Results for crystals that contain oxygen (band gaps)

For this table I ran VASP with LAK on 11 crystals that contain oxygen and took their band gaps from the output. All structures had been relaxed with PBEsol first, and I used them as they were. Keep in mind that the mean atomic mass is not a computed result. It is fixed by the composition.

<table>
<tr><th>crystal</th><th>band gap (eV)</th><th>mean atomic mass (u)</th></tr>
<tr><td>KScRu2O6 (P4/mmm)</td><td>0.000</td><td>38.22</td></tr>
<tr><td>TiNbO4 (Cmmm)</td><td>0.000</td><td>34.13</td></tr>
<tr><td>NbRuO4 (P2_1/c)</td><td>0.000</td><td>43.00</td></tr>
<tr><td>ScAgO3 (cubic perovskite)</td><td>0.000</td><td>40.16</td></tr>
<tr><td>Zn3Cd2O5 (R3m)</td><td>0.544</td><td>50.10</td></tr>
<tr><td>In2O3 (Pnma)</td><td>1.131</td><td>55.53</td></tr>
<tr><td>NaAgO (I4/mmm)</td><td>1.723</td><td>48.95</td></tr>
<tr><td>ZrTiPb2O6 (Pmm2)</td><td>2.896</td><td>64.95</td></tr>
<tr><td>Ba2ZrTiO6 (Fm-3m)</td><td>2.989</td><td>50.97</td></tr>
<tr><td>La3AgAu2O6 (C2/m)</td><td>3.057</td><td>84.54</td></tr>
<tr><td>BaWO4 (I4_1/a)</td><td>5.245</td><td>64.19</td></tr>
</table>

I see a general trend: a larger band gap usually comes with a higher mean atomic mass. An exception I noticed is NaAgO: its band gap of 1.723 eV is above the 0.544 eV of Zn3Cd2O5, but its mean atomic mass, 48.95 u, is lower than the 50.10 u I get for Zn3Cd2O5. These results don't show which of the crystals can be made. Some of them exist only on paper.